**Calculated density of states near the Fermi level and Fermi velocity for crystals that contain nitrogen**

For 8 crystals that contain nitrogen, the table gives the density of states near the Fermi level and Fermi velocity as calculated in Quantum ESPRESSO at the LDA level. The geometries used here come from earlier relaxations with PBE. The mean atomic mass is not a calculated result. It follows directly from the formula.

| crystal | structure | mean atomic mass (u) | DOS within 0.2 eV of the Fermi level (states/eV per atom) | mean Fermi velocity (×10⁵ m/s) |
|---|---|---|---|---|
| NbN | NiAs type | 53 | 0.21 | 4.53 |
| TaNbN2 | P3m1 | 75 | 0.26 | 3.21 |
| HfN | rock salt | 96 | 0.31 | 10.80 |
| TaVN2 | P3m1 | 65 | 0.46 | 2.52 |
| HfNbN2 | P-6m2 | 75 | 0.50 | 5.41 |
| NbRuN2 | P4/mmm | 55 | 0.56 | 3.94 |
| FeN | NiAs type | 35 | 0.62 | 3.46 |
| WN | wurtzite | 99 | 0.70 | 3.91 |

Knowing the Fermi velocity of a crystal in this table tells little about its mean atomic mass. Of all entries, HfN has the highest Fermi velocity (10.80 ×10⁵ m/s) and TaVN2 the lowest Fermi velocity (2.52 ×10⁵ m/s).